### Arsenic-doped crystals: distance to the site's neighbours and change in volume per atom

Here are 8 arsenic-doped crystals together with their distance to the site's neighbours and change in volume per atom. These values are calculated, not measured: the method is PET-MAD-S 1.6, and the program is UPET 0.3.1.

| crystal | crystal structure | defect | mean distance to neighbours (Å) | change in volume (%) |
|---|---|---|---|---|
| Cu3SbSe4 | I-42m | As-doped, cell of 32 atoms | 2.4813 | −1.4 |
| Nb3Sn | Pm-3n | As-doped, cell of 32 atoms | 2.8814 | −1.3 |
| BaYAgTe3 | Cmcm | As-doped, cell of 36 atoms | 2.7618 | −0.6 |
| PdS | NiAs type | As-doped, +2% biaxial strain in the (0001) plane, cell of 36 atoms | 2.5196 | 0.4 |
| SiGe3 | P-4m2 | As-doped, cell of 32 atoms | 2.5095 | 0.9 |
| BN | wurtzite | As-doped, cell of 72 atoms | 1.7389 | 2.2 |
| NbN | NiAs type | As-doped, cell of 36 atoms | 2.4113 | 3.6 |
| C | diamond | As-doped, cell of 54 atoms | 1.7559 | 3.8 |

Now compare change in volume per atom with distance to the site's neighbours. On the whole, the crystals with a larger change in volume per atom are the ones whose distance to the site's neighbours is smaller. A departure from this is found for As-doped BaYAgTe3 and As-doped Cu3SbSe4. Although the change in volume per atom of As-doped BaYAgTe3 is larger (−0.6 % versus −1.4 %), its distance to the site's neighbours is larger (2.7618 Å versus 2.4813 Å). Of all the crystals listed, As-doped Nb3Sn has the largest distance to the site's neighbours, 2.8814 Å, while As-doped BN has the smallest, 1.7389 Å.